For 6 crystals that contain tin, the minimum direct gaps were computed at the PBE level in SIESTA and are listed here. We did not relax the structures again. They had been relaxed earlier with rev-vdW-DF2. The mean atomic mass was not a result of the calculations. It follows from the formula.

| crystal | structure | minimum direct gap (eV) | mean atomic mass (u) |
|---|---|---|---|
| ZnGe2SnO4 | I4mm | 1.4 | 49.17 |
| ZnSnPb2O4 | I4mm | 1.3 | 82.81 |
| PtSnS4 | P2/m | 1.2 | 73.67 |
| HgSnS2 | R3m | 1.0 | 95.86 |
| Sn4SeS3 | Pm | 0.9 | 81.25 |
| SnBiSbTe4 | R3m | 0.3 | 137.12 |

The minimum direct gap was largest for ZnGe2SnO4 (1.4 eV) and smallest for SnBiSbTe4 (0.3 eV). Crystals with a larger minimum direct gap mostly had a lower mean atomic mass, though not in every case. An exception to this was found in ZnSnPb2O4 compared with PtSnS4: 1.3 eV against 1.2 eV for the minimum direct gap, which is larger for ZnSnPb2O4, but 82.81 u against 73.67 u for the mean atomic mass, which is higher for ZnSnPb2O4.